**Calculated maximum gap near the Fermi level and maximum atomic spin moment for point defects in crystals that contain oxygen**

Calculations with r2SCAN-L, performed in VASP 6.6.1, provide the maximum gap near the Fermi level and maximum atomic spin moment of the 6 point defects in crystals that contain oxygen tabulated below. The underlying structures are those obtained from an earlier relaxation with HSE06.

| crystal | crystal structure | defect | max. gap near the Fermi level (eV) | max. spin moment of an atom (μB) |
|---|---|---|---|---|
| SiO2 | P4_12_12 | Zn-doped, cell of 24 atoms | 4.4 | 0.429 |
| ZrO2 | P2_1/c | Mg-doped, cell of 24 atoms | 3.3 | 0.607 |
| MnNiHO3 | Cmc2_1 | Au-doped, cell of 24 atoms | 1.1 | 3.571 |
| Nb2O5 | C2/c | H-doped, cell of 28 atoms | 2.2 | 0.559 |
| LiH3C3N3ClO3 | R3m | H vacancy, cell of 27 atoms | 2.9 | 0.415 |
| YVO4 | I4_1/a | P-doped, cell of 24 atoms | 0.8 | 0.327 |

Of all crystals listed, Zn-doped SiO2 shows the largest maximum gap near the Fermi level (4.4 eV). At the other end of the range stands P-doped YVO4, with 0.8 eV. No clear relation between maximum atomic spin moment and maximum gap near the Fermi level can be seen in this table.